Crystals of space group R3m compared by lattice parameter a, density and band gap

The table collects HSE12s results from VASP for the lattice parameter a, density and band gap of 6 crystals of space group R3m. The calculations do not produce the mean atomic mass, which follows from the chemical formula.

<table>
<tr><th>crystal</th><th>mean atomic mass (u)</th><th>a (Å)</th><th>density (g/cm³)</th><th>band gap (eV)</th></tr>
<tr><td>CsNO3</td><td>38.98</td><td>5.89</td><td>3.03</td><td>5.779</td></tr>
<tr><td>PbZrO3</td><td>69.28</td><td>5.87</td><td>7.93</td><td>4.327</td></tr>
<tr><td>HfPbO3</td><td>86.74</td><td>5.81</td><td>10.25</td><td>4.277</td></tr>
<tr><td>SnPbO3</td><td>74.78</td><td>5.76</td><td>9.12</td><td>2.995</td></tr>
<tr><td>PbTiO3</td><td>60.61</td><td>5.55</td><td>8.22</td><td>3.520</td></tr>
<tr><td>KNO3</td><td>20.22</td><td>5.43</td><td>2.13</td><td>5.639</td></tr>
</table>

In most cases, the crystal with the larger band gap has the lower density. Compared with KNO3, CsNO3 has a larger band gap (5.779 eV against 5.639 eV) but a higher density (3.03 g/cm³ against 2.13 g/cm³), contrary to the trend. The largest band gap belongs to CsNO3, with 5.779 eV. At the other end, the band gap of SnPbO3 is smallest, with 2.995 eV.